### Computed mean nearest-neighbour distance and formation energy across crystals of space group P-4m2

The table lists the mean nearest-neighbour distance and formation energy of 16 crystals of space group P-4m2, calculated with PBE in GPAW. The calculations do not provide the mean atomic mass. It is obtained from the formula of each crystal.

\begin{tabular}{lrrr}
\hline
crystal & mean nearest-neighbour distance (Å) & formation energy (eV/atom) & mean atomic mass (u) \\
\hline
YZnTlC2 & 2.41 & 0.83 & 77 \\
LuZnTlC2 & 2.36 & 0.77 & 94 \\
Cu2NCl & 2.07 & 0.34 & 44 \\
TiNbO4 & 1.96 & -2.65 & 34 \\
Zr2Al3Sn3 & 3.04 & -0.19 & 77 \\
SnPb3 & 2.99 & 0.19 & 185 \\
Cs2Pb2Br3Cl3 & 3.15 & -1.47 & 103 \\
Zr2HfSiO8 & 1.99 & -2.92 & 43 \\
B2AsN & 1.79 & 0.12 & 28 \\
LiAuPbN2 & 2.30 & 0.77 & 88 \\
Be2SeS & 2.16 & -0.92 & 32 \\
SiGe2Sn & 2.52 & 0.07 & 73 \\
Zr2HfMoO8 & 2.10 & -2.94 & 49 \\
ZrHf3O8 & 2.08 & -3.42 & 63 \\
Ga4AsP3 & 2.42 & -0.39 & 56 \\
GaInN2 & 2.05 & -0.10 & 53 \\
\hline
\end{tabular}

In most cases, the crystals with the higher mean atomic mass also have the larger mean nearest-neighbour distance. GaInN2 and Be2SeS run against this tendency. GaInN2 has the higher mean atomic mass of the two (53 u against 32 u), yet its mean nearest-neighbour distance is smaller (2.05 Å against 2.16 Å).

Calculations such as these cannot show whether every crystal in the set can be made. Some are known only on paper.